This table collects calculated outward shift of the neighbours, maximum atomic spin moment and maximum shift of a host atom for 11 scandium vacancies in crystals that contain nitrogen, obtained with PBEsol in VASP 6.6.1.

| crystal | crystal structure | defect | mean outward shift of neighbours (Å) | max. spin moment of an atom (μB) | max. shift of a host atom (Å) |
|---|---|---|---|---|---|
| ScGaInN3 | Imm2 | Sc vacancy, −2.4% biaxial strain in the (001) plane, cell of 29 atoms | 0.10 | 0.475 | 0.194 |
| Sc4AlN5 | I4/m | Sc vacancy, cell of 29 atoms | 0.13 | 0.174 | 0.195 |
| Sc2AlIn2N5 | Imm2 | Sc vacancy (site 2 of 2), cell of 29 atoms | 0.13 | 0.100 | 0.156 |
| YScInN3 | P3m1 | Sc vacancy, cell of 23 atoms | 0.15 | 0.159 | 0.162 |
| ScIn3N4 | Pm-3m | Sc vacancy, cell of 31 atoms | 0.16 | 0.090 | 0.156 |
| ScAl2N3 | P3m1 | Sc vacancy, cell of 23 atoms | 0.16 | 0.470 | 0.226 |
| Sc4In3N7 | R-3m | Sc vacancy (site 1 of 2), cell of 41 atoms | 0.16 | 0.164 | 0.175 |
| Sc4InN5 | R-3m | Sc vacancy (site 2 of 2), cell of 29 atoms | 0.16 | 0.083 | 0.164 |
| ScInN2 | R-3m | Sc vacancy, −2% biaxial strain in the (0001) plane, cell of 27 atoms | 0.16 | 0.070 | 0.162 |
| YSc4In2N7 | Cm | Sc vacancy (site 4 of 4), cell of 27 atoms | 0.18 | 0.188 | 0.212 |
| Sc2GaN3 | P3m1 | Sc vacancy (site 2 of 4), cell of 35 atoms | 0.24 | 0.432 | 0.682 |

The maximum atomic spin moment and the maximum shift of a host atom tend to rise together across the table. The Sc vacancy in ScGaInN3 has a larger maximum atomic spin moment than the Sc vacancy in YSc4In2N7, 0.475 μB against 0.188 μB. Its maximum shift of a host atom is nevertheless smaller, 0.194 Å against 0.212 Å.

The tendency likewise fails for the Sc vacancy in Sc2AlIn2N5 and the Sc vacancy in Sc4InN5. With 0.100 μB, the Sc vacancy in Sc2AlIn2N5 exceeds the Sc vacancy in Sc4InN5 (0.083 μB) in maximum atomic spin moment, yet the maximum shift of a host atom of the Sc vacancy in Sc2AlIn2N5 (0.156 Å) is smaller than that of the Sc vacancy in Sc4InN5 (0.164 Å). The maximum atomic spin moment ranges from 0.070 μB for the Sc vacancy in ScInN2 to 0.475 μB for the Sc vacancy in ScGaInN3. Crystals that contain indium, 8 in number, have a mean maximum atomic spin moment of 0.166 μB, while the rest average 0.359 μB.